### Calculated minimum direct gaps of crystals that contain bromine

For 9 crystals that contain bromine, the table gives the minimum direct gaps as calculated with HSE06@PBE in GPAW. Before these calculations, the crystal structures are relaxed with rev-vdW-DF2. Unlike the other columns, the mean atomic mass comes directly from the formula rather than from the calculations.

```
crystal,minimum direct gap (eV),mean atomic mass (u)
CdPbBr4 (P2/m),3.936,107
GaSBr (Pmmn),2.271,61
SeBr (Aea2),2.175,79
Ga2PBr (P-6m2),1.448,63
MoSiBr4N2 (Amm2),3.048,59
BaIBr (P3m1),4.949,115
In2IBr (Amm2),1.642,109
MgZnBr4 (P2/m),4.447,68
WMoBr4O4 (Pm),2.236,66
```

We find no clear connection between the minimum direct gap and the mean atomic mass of these crystals. The minimum direct gap ranges from 1.448 eV for Ga2PBr to 4.949 eV for BaIBr.